### Computed lattice parameter a and elastic constant C44 for crystals of space group Pm-3m that contain nitrogen

The lattice parameter a and elastic constant C44 of the 16 crystals of space group Pm-3m that contain nitrogen in the following table are calculated values, obtained with PET-OMat-S as implemented in UPET 0.3.1.

<table>
<tr><th>crystal</th><th>a (Å)</th><th>C44 (GPa)</th></tr>
<tr><td>Co4N</td><td>3.7190</td><td>82.4</td></tr>
<tr><td>CdNi3N</td><td>3.8517</td><td>56.4</td></tr>
<tr><td>Mn3PdN</td><td>3.9364</td><td>40.8</td></tr>
<tr><td>RhRu3N</td><td>3.9891</td><td>128.8</td></tr>
<tr><td>ZnIr3N</td><td>4.0807</td><td>51.3</td></tr>
<tr><td>Ti3CdN</td><td>4.1879</td><td>66.2</td></tr>
<tr><td>TlMo3N</td><td>4.1941</td><td>86.1</td></tr>
<tr><td>Ti3TlN</td><td>4.2143</td><td>36.4</td></tr>
<tr><td>YTi3N4</td><td>4.4354</td><td>128.2</td></tr>
<tr><td>Hf3TiN4</td><td>4.4787</td><td>114.8</td></tr>
<tr><td>Hf3SiN4</td><td>4.5184</td><td>56.8</td></tr>
<tr><td>Sc4CN3</td><td>4.5587</td><td>116.2</td></tr>
<tr><td>Ni3NCl3</td><td>4.5904</td><td>34.1</td></tr>
<tr><td>ZnCd3N</td><td>4.6380</td><td>9.0</td></tr>
<tr><td>ScIn3N4</td><td>4.6669</td><td>121.7</td></tr>
<tr><td>Zr4C3N</td><td>4.6808</td><td>151.1</td></tr>
</table>

No consistent pattern links the elastic constant C44 to the lattice parameter a among the crystals listed. Of all the crystals in the table, Zr4C3N shows the largest lattice parameter a (4.6808 Å) and Co4N the smallest (3.7190 Å).